## The ionisation energy, minimum direct gap and electron affinity of films with (11-20) faces from calculation

Listed below are the ionisation energy, minimum direct gap and electron affinity of 11 films with (11-20) faces. All values were calculated with MS2 in GPAW. All crystal structures were relaxed beforehand with PBEsol.

| crystal | crystal structure | film | ionisation energy (eV) | minimum direct gap (eV) | electron affinity (eV) |
|---|---|---|---|---|---|
| Si2GeC(11-20) | P3m1 | 3.4 Å | 4.6 | 0.15 | 4.44 |
| InCuSeS(11-20) | P3m1 | 8.0 Å | 5.1 | 0.73 | 4.41 |
| GaAlAs2(11-20) | R3m | 16.1 Å | 5.4 | 1.54 | 4.23 |
| AlGaInAs3(11-20) | P3m1 | 8.2 Å | 5.3 | 1.60 | 4.04 |
| CdZnS2(11-20) | P3m1 | 7.9 Å | 6.3 | 2.53 | 3.76 |
| Al2GaP3(11-20) | P3m1 | 3.9 Å | 6.2 | 2.60 | 3.71 |
| Cd2AsI(11-20) | R3m | 4.5 Å | 5.6 | 2.50 | 3.27 |
| SiC(11-20) | wurtzite | 9.2 Å, H-capped | 5.3 | 3.19 | 2.15 |
| K4ZnAsP(11-20) | R3m | 11.3 Å | 2.8 | 0.83 | 1.99 |
| Li2IBr(11-20) | – | 8 Å, I at the surface | 7.0 | 5.31 | 1.73 |
| LiBr(11-20) | – | 8 Å, Br at the surface | 7.5 | 5.82 | 1.67 |

Of all entries, LiBr(11-20) has the largest minimum direct gap and Si2GeC(11-20) the smallest minimum direct gap, with 5.82 eV and 0.15 eV. Crystals with a larger minimum direct gap tend to have a higher ionisation energy. Against this tendency, SiC(11-20) has a larger minimum direct gap than Cd2AsI(11-20) (3.19 eV and 2.50 eV) and still a lower ionisation energy (5.3 eV and 5.6 eV).